### Computed formation energy, lattice parameter a, density and maximum zone-centre phonon frequency without LO shift of crystals of space group P-6m2 that contain sulfur

This table lists formation energy, lattice parameter a, density and maximum zone-centre phonon frequency without LO shift for 10 crystals of space group P-6m2 that contain sulfur. All values were calculated with rVV10 in the unnamed plane-wave code.

| crystal | formation energy (eV/atom) | a (Å) | density (g/cm³) | max. phonon at Γ, no LO shift (cm⁻¹) |
|---|---|---|---|---|
| GaHgSeS | -0.23 | 4.1402 | 5.7 | 252 |
| InS | -0.62 | 3.9467 | 4.5 | 277 |
| VSbS4 | -0.39 | 3.4327 | 4.0 | 346 |
| NbSbS4 | -0.54 | 3.5023 | 4.3 | 356 |
| TaSbS4 | -0.52 | 3.4851 | 5.5 | 370 |
| ReSnS4 | -0.24 | 3.4771 | 5.8 | 382 |
| WSnS4 | -0.45 | 3.4267 | 5.7 | 387 |
| NbVS4 | -1.06 | 3.3013 | 3.9 | 391 |
| NbWS4 | -1.02 | 3.2919 | 5.8 | 397 |
| NbMo2SnS8 | -0.76 | 3.3659 | 4.6 | 412 |

A higher maximum zone-centre phonon frequency without LO shift tends to go with a smaller lattice parameter a. TaSbS4 and VSbS4 are one exception to this. The maximum zone-centre phonon frequency without LO shift of TaSbS4 is higher (370 cm⁻¹ against 346 cm⁻¹). Its lattice parameter a is larger (3.4851 Å against 3.4327 Å).